This table gathers the mean nearest-neighbour distance, surface energy and density of states near the Fermi level of 18 films that contain carbon, all computed at the r2SCAN level with the unnamed code.

```
crystal,crystal structure,film,mean nearest-neighbour distance (Å),surface energy (J/m²),DOS within 0.2 eV of the Fermi level (states/eV per atom)
Ti3CN2(100),C2/m,9.0 Å,2.0417,3.5,0.4
Ta2NbC3(001),Immm,9.4 Å,2.1624,3.5,0.3
TiV2C2(11-20),R-3m,10.3 Å,1.9848,3.5,0.6
TaNbC2(11-20),R-3m,7.9 Å,2.1420,3.4,0.4
TaNbC(11-20),P3m1,4.7 Å,2.0973,3.4,0.8
V2AlC(10-10),P6_3/mmc,12.5 Å,2.1623,3.3,0.7
NbW2CN2(100),C2,9.1 Å,2.1098,3.2,0.4
ZrCoBC(100),P4/nmm,6.7 Å,1.8238,3.0,0.5
Nb2V2CN3(100),Imm2,7.2 Å,2.0323,3.0,0.6
TaMoCN(11-20),P3m1,5.9 Å,2.0664,2.6,0.4
TaC(110),zinc blende,8.5 Å,2.0344,2.4,0.2
NbWSi2C4(11-20),P3m1,4.7 Å,1.8905,2.1,0.2
MoSiC2(11-20),P3m1,4.7 Å,1.8598,2.0,0.4
Nb2SbC(11-20),P6_3/mmc,6.6 Å,2.3115,1.9,0.6
HfTaNbC3(010),Imm2,9.0 Å,2.1684,1.6,0.2
Hf3TiC2N2(110),P4mm,11.4 Å,2.1591,1.6,0.2
Ti2CN(110),P4/mmm,12.9 Å,2.0924,1.6,0.3
Ti6CN5(001),Cmmm,12.8 Å,2.0777,1.4,0.4
```

The mean nearest-neighbour distance does not appear to follow the surface energy in any recognisable way here. The spread in mean nearest-neighbour distance is bounded by ZrCoBC(100), at 1.8238 Å, and Nb2SbC(11-20), at 2.3115 Å.